# Computed formation energy, density and mean nearest-neighbour distance of crystals that contain lead

Collected below are the formation energy, density and mean nearest-neighbour distance of 14 crystals that contain lead, obtained from PET-OMat-S calculations carried out with UPET. Only the mean atomic mass is independent of the calculations. It is obtained from the formula of each crystal.

| crystal | formation energy (eV/atom) | density (g/cm³) | mean nearest-neighbour distance (Å) | mean atomic mass (u) |
|---|---|---|---|---|
| CsPbI3 (P4/mbm) | -1.155 | 4.72 | 3.383 | 144.2 |
| CuPbBi2 (P4/mmm) | 0.183 | 10.64 | 3.120 | 172.2 |
| Pb4TeSeS2 (Cmmm) | -0.479 | 7.60 | 3.077 | 137.4 |
| La5Pb3C (P6_3/mcm) | -0.542 | 7.83 | 3.072 | 147.6 |
| Gd2Pd2Pb (P4/mbm) | -0.815 | 10.40 | 2.936 | 146.9 |
| HgPb5S6 (P-6m2) | -0.373 | 6.18 | 2.855 | 119.1 |
| Na2Al2SiPb (P4mm) | -0.053 | 3.87 | 2.846 | 55.9 |
| SiSn2Pb (Cm) | 0.207 | 5.83 | 2.718 | 118.2 |
| PbS2 (Fd-3m) | 0.031 | 5.56 | 2.712 | 90.4 |
| Cu2PbS2 (I4/mmm) | -0.254 | 7.30 | 2.552 | 79.7 |
| Si3Pb2 (C2/m) | 0.339 | 5.98 | 2.503 | 99.7 |
| TiSnPbC (P3m1) | 0.475 | 7.47 | 2.281 | 96.4 |
| HfPbN2 (Ima2) | -0.750 | 9.36 | 2.130 | 103.4 |
| Ge2PbC3 (P3m1) | 0.859 | 7.50 | 2.027 | 64.7 |

Within this set, CsPbI3 shows the largest mean nearest-neighbour distance and Ge2PbC3 the smallest. Broadly speaking, mean nearest-neighbour distance and mean atomic mass move together: the crystals whose mean nearest-neighbour distance is larger mostly show a higher mean atomic mass.

Counter to this trend, the mean nearest-neighbour distance of Na2Al2SiPb (2.846 Å) is larger than that of HfPbN2 (2.130 Å), and yet the mean atomic mass of Na2Al2SiPb (55.9 u) is lower than that of HfPbN2 (103.4 u). Similar as they are in mean nearest-neighbour distance (2.855 Å for HgPb5S6, 2.846 Å for Na2Al2SiPb), these two crystals are far apart in mean atomic mass (119.1 u and 55.9 u).